**Computed mean nearest-neighbour distance and surface energy for films that contain cadmium**

Listed are 12 films that contain cadmium with their mean nearest-neighbour distance and surface energy, each calculated with Stillinger-Weber in LAMMPS.

| crystal | crystal structure | film | mean nearest-neighbour distance (Å) | surface energy (J/m²) |
|---|---|---|---|---|
| Cd4SeS3(010) | Cm | 10.6 Å | 2.537 | 0.88 |
| CdS(10-10) | wurtzite | 10.9 Å | 2.526 | 0.80 |
| CdZnS2(11-20) | R3m | 5.9 Å | 2.386 | 1.02 |
| ZnCd4Se3S2(100) | Imm2 | 8.3 Å | 2.495 | 0.85 |
| HgCdTe2(11-20) | R3m | 9.4 Å | 2.799 | 0.51 |
| ZnCdTeSe(11-20) | R3m | 8.6 Å | 2.547 | 0.75 |
| Cd5Te2S3(100) | I-4m2 | 8.8 Å | 2.606 | 0.72 |
| Zn2CdSeS2(100) | Imm2 | 7.9 Å | 2.395 | 0.99 |
| Cd6TeS5(100) | C2 | 12.6 Å | 2.549 | 0.87 |
| CdHg2Te3(010) | Imm2 | 6.9 Å | 2.798 | 0.42 |
| ZnCd2Hg3Te3S3(010) | Cm | 13.0 Å | 2.532 | 0.58 |
| Cd2HgSeS2(11-20) | P3m1 | 8.5 Å | 2.543 | 0.78 |

No crystal in the table exceeds the surface energy of CdZnS2(11-20) (1.02 J/m²), and none falls below that of CdHg2Te3(010) (0.42 J/m²). On the whole, the mean nearest-neighbour distance falls as the surface energy rises, though not in every case. A counterexample is Cd6TeS5(100), whose surface energy of 0.87 J/m² is higher than the 0.58 J/m² of ZnCd2Hg3Te3S3(010), while its mean nearest-neighbour distance, 2.549 Å, is larger than the 2.532 Å found for ZnCd2Hg3Te3S3(010).